The table below lists the maximum shift of a host atom and maximum gap near the Fermi level of 10 sulfur vacancies, calculated at the PBE+D3(BJ) level with the unnamed plane-wave code.

| crystal | crystal structure | defect | max. shift of a host atom (Å) | max. gap near the Fermi level (eV) |
|---|---|---|---|---|
| WMo3Se4S4 | Cm | S vacancy (site 3 of 4), cell of 23 atoms | 0.057 | 0.27 |
| W3MoS8 | Imm2 | S vacancy (site 2 of 4), cell of 23 atoms | 0.052 | 0.43 |
| Ga3InSe3S | P3m1 | S vacancy, +2% biaxial strain in the (0001) plane, cell of 31 atoms | 0.080 | 0.45 |
| Ga3InS4 | P3m1 | S vacancy (site 2 of 4), cell of 31 atoms | 0.153 | 0.48 |
| WS2 | R3m | S vacancy (site 2 of 2), cell of 35 atoms | 0.086 | 0.56 |
| W4Se5S3 | Cm | S vacancy (site 1 of 3), cell of 23 atoms | 0.108 | 0.60 |
| GaS | R-3m | S vacancy, +2.4% biaxial strain in the (0001) plane, cell of 51 atoms | 0.248 | 0.75 |
| Zr2SeS3 | P3m1 | S vacancy (site 3 of 3), cell of 53 atoms | 0.283 | 0.78 |
| HfS2 | CdI2 type | S vacancy, cell of 26 atoms | 0.312 | 1.17 |
| AsPS3 | P2_1/c | S vacancy (site 3 of 3), cell of 39 atoms | 0.672 | 1.42 |

Of all entries, the S vacancy in AsPS3 shows the largest maximum gap near the Fermi level, 1.42 eV, and the S vacancy in WMo3Se4S4 the smallest, 0.27 eV. The maximum shift of a host atom and the maximum gap near the Fermi level tend to increase together, so that crystals whose maximum shift of a host atom is larger mostly show a larger maximum gap near the Fermi level. Not all pairs follow the trend. For the S vacancy in WMo3Se4S4, the maximum shift of a host atom is larger than for the S vacancy in W3MoS8 (0.057 Å against 0.052 Å), while the maximum gap near the Fermi level of the S vacancy in WMo3Se4S4 (0.27 eV) is smaller than that of the S vacancy in W3MoS8 (0.43 eV).